# Band gap and ionisation energy for a set of films with (100) faces

This entry collects calculated values of the band gap and ionisation energy for 9 films with (100) faces. All calculations were carried out in VASP at the PBE+D3 level. The crystal structures had been relaxed with PBEsol before these calculations were performed.

```
crystal,crystal structure,film,band gap (eV),ionisation energy (eV)
Li2CdSiO4(100),C2/m,9.6 Å,1.93,2.90
AlGaInSb3(100),Imm2,8.9 Å,0.64,4.59
MgGeN2(100),Pna2_1,13.8 Å,1.45,4.83
Al4GaAs5(100),I-4,9.0 Å,0.55,4.89
BaTe3(100),P-42_1m,15.8 Å,0.92,4.95
Al3As2P(100),I-4m2,4.0 Å,1.93,5.67
K2Na3Cl5(100),I4/mmm,6.3 Å,4.04,5.84
Al2O3(100),C2/m,22.9 Å,4.29,6.76
GeO2(100),rutile,8.9 Å,2.24,8.40
```

Taken as a whole, the data suggest that a higher ionisation energy is usually accompanied by a larger band gap. The tendency does not hold for Al4GaAs5(100) and Li2CdSiO4(100). With an ionisation energy of 4.89 eV, Al4GaAs5(100) exceeds Li2CdSiO4(100) (2.90 eV) in this respect, but its band gap of 0.55 eV is smaller than that of Li2CdSiO4(100), which is 1.93 eV. The ionisation energy ranges from 2.90 eV for Li2CdSiO4(100) to 8.40 eV for GeO2(100).